Using optB86b-vdW calculations run in VASP 6.6.1, the band gap and effective electron mass were determined for 17 crystals that contain oxygen. The results are shown below. The crystal structures used here had been relaxed beforehand with r2SCAN.

| crystal | structure | band gap (eV) | electron mass (mₑ) |
|---|---|---|---|
| TaNb2AsO10 | Pm | 0.351 | 0.777 |
| Na2TaO3 | C2/m | 0.697 | 2.025 |
| TaNb2SbO10 | Pm | 1.381 | 0.695 |
| HfSiO4 | R-3m | 1.737 | 0.851 |
| BaHfAl2O6 | P4/mmm | 2.098 | 0.555 |
| NaLiO2 | P6_3/mmc | 2.266 | 1.240 |
| MgTaNbO6 | P-42_1m | 2.403 | 1.677 |
| Si2GeSnO8 | Pmmm | 2.525 | 0.310 |
| Si2GeSnO8 | Cmm2 | 2.599 | 0.323 |
| Zr3SiO8 | P2/m | 2.677 | 0.716 |
| LiSbO3 | R-3 | 3.140 | 0.439 |
| RbHO | Cmcm | 3.179 | 0.440 |
| ZrHfO4 | R-3m | 3.462 | 0.894 |
| LaScO3 | P3m1 | 3.513 | 1.061 |
| LiAsO3 | R-3 | 3.959 | 0.544 |
| WPbO4 | P2_13 | 4.451 | 3.204 |
| BPO4 | I-4 | 7.535 | 0.579 |

Among all entries, the largest band gap is found for BPO4 and the smallest band gap for TaNb2AsO10, with values of 7.535 eV and 0.351 eV respectively. The band gap and the effective electron mass do not appear to be related in any consistent way for these crystals. Taking the 4 crystals that contain tantalum as one group, their mean band gap comes to 1.208 eV, against 3.319 eV for all other crystals in the table. Some of these crystals exist only on paper, and calculations of this kind do not reveal whether they can be made.